The table below lists the elastic constant C44, elastic constant C13 and elastic constant C11 of 6 crystals that contain tantalum, all calculated with PET-OMat-S in UPET 0.3.1.

| crystal | C44 (GPa) | C13 (GPa) | C11 (GPa) |
|---|---|---|---|
| TaWSe8 (P422) | 20.3 | 19.8 | 43.8 |
| TiTaAg2 (P4/mmm) | 75.3 | 104.9 | 170.4 |
| TaAs (WC type) | 174.0 | 137.0 | 235.8 |
| TiTaMn2O6 (R3) | 42.6 | 100.2 | 239.8 |
| Ta4Fe2IrOs (R-3m) | 46.7 | 177.7 | 317.7 |
| TaC (P-62m) | 130.7 | 142.3 | 400.8 |

TaWSe8 has the lowest elastic constant C11 in the set, 43.8 GPa, while that of TaC is the highest, at 400.8 GPa. A higher elastic constant C13 generally goes with a higher elastic constant C11 here, although individual crystals may not follow it. The rule does not hold for every pair. TiTaAg2 has a higher elastic constant C13 than TiTaMn2O6 (104.9 GPa against 100.2 GPa), yet a lower elastic constant C11 (170.4 GPa against 239.8 GPa).